This table holds calculated values of the surface energy and density of states near the Fermi level for 12 films with (110) faces that contain ruthenium, obtained with r2SCAN in GPAW.

| crystal | crystal structure | film | surface energy (J/m²) | DOS within 0.2 eV of the Fermi level (states/eV per atom) |
|---|---|---|---|---|
| Al3Ru2(110) | I4/mmm | 8.7 Å | 2.2 | 0.43 |
| Al3CuRu2(110) | P4/mmm | 8.6 Å | 2.0 | 0.45 |
| TiAlRu2(110) | P4/mmm | 8.5 Å | 2.6 | 0.59 |
| RuMoSi(110) | half-Heusler | 8.1 Å | 2.6 | 0.62 |
| TiRu(110) | CsCl type | 4.3 Å | 2.6 | 0.71 |
| NbAlRu2(110) | Heusler | 4.3 Å | 2.6 | 0.75 |
| AlRu(110) | CsCl type | 16.8 Å | 2.4 | 0.83 |
| Nb2PtRu(110) | P4/mmm | 6.0 Å | 2.4 | 0.98 |
| TaVRu2(110) | P4/mmm | 4.1 Å | 2.7 | 1.22 |
| PtRu(110) | P4/mmm | 5.7 Å | 2.5 | 1.31 |
| NiPtRu2(110) | Pmmm | 8.7 Å | 2.1 | 1.49 |
| ZnRu2Ge(110) | P4/mmm | 4.2 Å | 1.9 | 1.49 |

The 5 crystals that contain aluminium have a mean density of states near the Fermi level of 0.61 states/eV per atom, the others a mean of 1.12 states/eV per atom. We find no clear connection between the density of states near the Fermi level and the surface energy of these crystals.